For 8 crystals of space group Fm-3m we calculated the volume per atom and density with MACE-MPA-0 in MACE, and the results are gathered in the table below. The mean atomic mass is not a result of the calculations but follows directly from the chemical formula.

| crystal | mean atomic mass (u) | volume per atom (Å³) | density (g/cm³) |
|---|---|---|---|
| CoNi7 | 59 | 10.936 | 8.92 |
| K2NbVO6 | 32 | 12.360 | 4.27 |
| ZrTiGe2O6 | 38 | 13.030 | 4.85 |
| Ba2NaReO6 | 58 | 14.858 | 6.48 |
| Cs2NaAlF6 | 43 | 16.677 | 4.28 |
| LiScAg2Cl6 | 48 | 23.502 | 3.39 |
| Rb3CeF6 | 51 | 24.495 | 3.46 |
| Rb2HfCl6 | 62 | 31.784 | 3.26 |

Crystals with a larger volume per atom mostly have a lower density, although the trend is not strict. One exception to this is Ba2NaReO6, which has a larger volume per atom than K2NbVO6 (14.858 Å³ against 12.360 Å³), yet its density of 6.48 g/cm³ is higher than the 4.27 g/cm³ of K2NbVO6. Although Ba2NaReO6 has the larger volume per atom, it is the denser of the two because its atoms are heavier on average, with a mean atomic mass of 58 u against 32 u for K2NbVO6. Since density is the mean atomic mass divided by the volume per atom, this is enough to explain the difference.